Calculated mean nearest-neighbour distance and minimum direct gap of crystals of space group P4/nmm

Listed: mean nearest-neighbour distance and minimum direct gap of 10 crystals of space group P4/nmm, computed with vdW-DF-cx in SIESTA. No calculation was needed for the mean atomic mass, which follows directly from the formula.

| crystal | mean nearest-neighbour distance (Å) | minimum direct gap (eV) | mean atomic mass (u) |
|---|---|---|---|
| YClO | 2.4986 | 4.97 | 47 |
| BaHBr | 2.8858 | 3.34 | 73 |
| KLiTe | 3.0885 | 2.57 | 58 |
| PbO | 2.3619 | 1.95 | 112 |
| ZnGeO2 | 2.0400 | 1.72 | 43 |
| CaHfN2 | 2.1116 | 1.67 | 62 |
| BaHfN2 | 2.2238 | 1.13 | 86 |
| Bi2Se2O | 2.6225 | 0.91 | 118 |
| Bi2S2O | 2.5414 | 0.87 | 100 |
| BaZnAsF | 2.6120 | 0.38 | 74 |

Knowing the mean nearest-neighbour distance of a crystal here says little about its mean atomic mass. Of all entries, KLiTe has the largest mean nearest-neighbour distance (3.0885 Å) and ZnGeO2 the smallest (2.0400 Å).